We calculated the elastic constant C12, Young's modulus and elastic constant C13 of 11 crystals that contain antimony with PET-OMAD-S. The calculations used UPET 0.3.1. The table gives the results.

```
crystal        structure  C12 (GPa)  Young's modulus (GPa)  C13 (GPa)
Hf3Sb2S3           P-62m       90.3                 112.63       50.9
Ga2In2Bi2SbAs        R3m       30.0                  47.04       26.6
Ca4Sb2O           I4/mmm       29.5                  83.28       25.6
Ga4SbAsP2          I-42m       48.9                  98.41       47.8
InAuPdSb            P3m1       89.9                  69.11       77.7
Lu2Pt2BiSb           R3m       68.0                 126.20       67.2
Ga7Sb4As3            R3m       31.4                  76.90       27.1
Al4SbAsP2          P-42m       54.2                  91.53       52.7
GaIn2Sb2P          I-4m2       21.6                  63.50       39.2
Al2InSb2As          P3m1       32.6                  64.59       28.9
Al4SbAs2P          I-42m       48.8                  91.43       50.0
```

The Young's modulus ranges from 47.04 GPa for Ga2In2Bi2SbAs to 126.20 GPa for Lu2Pt2BiSb. Crystals with a higher Young's modulus tend to have a higher elastic constant C12. Compare Ca4Sb2O with Al2InSb2As. The Young's modulus of Ca4Sb2O is higher, at 83.28 GPa against 64.59 GPa. But its elastic constant C12 is lower, at 29.5 GPa against 32.6 GPa.